### Crystals that contain carbon and their calculated density and volume per atom

Gathered in the table are 12 crystals that contain carbon, together with their density and volume per atom as calculated with UPET using PET-OMAD-S. Unlike the other entries, the mean atomic mass is taken from the formula rather than from the calculations.

```json
[
  {"crystal": "SiC", "structure": "Iba2", "density (g/cm³)": 3.361, "volume per atom (Å³)": 9.9, "mean atomic mass (u)": 20},
  {"crystal": "Si6GeC", "structure": "Pm", "density (g/cm³)": 3.022, "volume per atom (Å³)": 17.4, "mean atomic mass (u)": 32},
  {"crystal": "Y2H2C", "structure": "P-3m1", "density (g/cm³)": 4.706, "volume per atom (Å³)": 13.5, "mean atomic mass (u)": 38},
  {"crystal": "SiGe2C", "structure": "R3m", "density (g/cm³)": 4.762, "volume per atom (Å³)": 16.2, "mean atomic mass (u)": 46},
  {"crystal": "MoC", "structure": "P6_3/mmc", "density (g/cm³)": 7.620, "volume per atom (Å³)": 11.8, "mean atomic mass (u)": 54},
  {"crystal": "MoC", "structure": "WC type", "density (g/cm³)": 8.817, "volume per atom (Å³)": 10.2, "mean atomic mass (u)": 54},
  {"crystal": "BeGeTeC", "structure": "I2_12_12_1", "density (g/cm³)": 5.536, "volume per atom (Å³)": 16.6, "mean atomic mass (u)": 55},
  {"crystal": "SnC", "structure": "R-3m", "density (g/cm³)": 6.628, "volume per atom (Å³)": 16.4, "mean atomic mass (u)": 65},
  {"crystal": "Si2SnPbC2", "structure": "P3m1", "density (g/cm³)": 6.499, "volume per atom (Å³)": 17.3, "mean atomic mass (u)": 68},
  {"crystal": "Sn2C", "structure": "P-3m1", "density (g/cm³)": 6.205, "volume per atom (Å³)": 22.2, "mean atomic mass (u)": 83},
  {"crystal": "Zr3Hf3C2N2", "structure": "Pm", "density (g/cm³)": 9.935, "volume per atom (Å³)": 14.4, "mean atomic mass (u)": 86},
  {"crystal": "La3TlC", "structure": "Pm-3m", "density (g/cm³)": 7.522, "volume per atom (Å³)": 28.0, "mean atomic mass (u)": 127}
]
```

On the whole, the density and the mean atomic mass rise together: where the density is higher, the mean atomic mass is usually higher too. One departure from the trend concerns MoC (WC type) and Sn2C. Although the density of MoC (WC type) is higher, at 8.817 g/cm³ compared with 6.205 g/cm³, its mean atomic mass is lower, 54 u against 83 u.

The atoms of Sn2C are heavier on average than those of MoC (WC type), yet Sn2C is the less dense crystal. The explanation lies in the volume per atom, which is 22.2 Å³ for Sn2C and only 10.2 Å³ for MoC (WC type). Another case runs against the tendency. Although the density of MoC (P6_3/mmc) (7.620 g/cm³) is higher than that of Si2SnPbC2 (6.499 g/cm³), its mean atomic mass, at 54 u, is lower than the 68 u found for Si2SnPbC2. That Si2SnPbC2 is less dense than MoC (P6_3/mmc) even though its atoms are heavier is due to the room they take up, with a volume per atom of 17.3 Å³ compared with 11.8 Å³ for MoC (P6_3/mmc). With almost matching densities of 7.620 g/cm³ and 7.522 g/cm³, MoC (P6_3/mmc) and La3TlC nonetheless differ distinctly in mean atomic mass (54 u versus 127 u).